Computed net spin moments per atom for crystals that contain fluorine

The following table contains calculated net spin moments per atom for 10 crystals that contain fluorine. The calculations were done with r2SCAN in VASP 6.6.1. Before these calculations, I relaxed all structures with PBE+U. The mean atomic mass in the table is not a result of the calculations but follows directly from the chemical formula.

| crystal | net moment per atom (μB) | mean atomic mass (u) |
|---|---|---|
| RbK2NiF6 (I4/m) | 0.10 | 33.6 |
| Rb4CoCu3F12 (Amm2) | 0.10 | 41.0 |
| KVCdF7 (Cmcm) | 0.10 | 33.5 |
| K4MgFe3F12 (Cmmm) | 0.60 | 28.8 |
| VCoO2F4 (P3_1) | 0.17 | 27.2 |
| CaFeAgF6 (P-31c) | 0.56 | 35.3 |
| BaMnCuF7 (C2/c) | 0.00 | 38.9 |
| KCo4F13 (I-4) | 0.00 | 29.0 |
| CsCr3F10 (Fm-3m) | 0.64 | 34.2 |
| LiFeRhF6 (P4_2nm) | 0.44 | 31.1 |

For these crystals, knowing the net spin moment per atom says little about the mean atomic mass. The mean net spin moment per atom is 0.53 μB among the 3 crystals that contain iron and 0.16 μB among the others. Calculations of this kind cannot tell whether every crystal listed here can be synthesised, and some are known only as computed structures.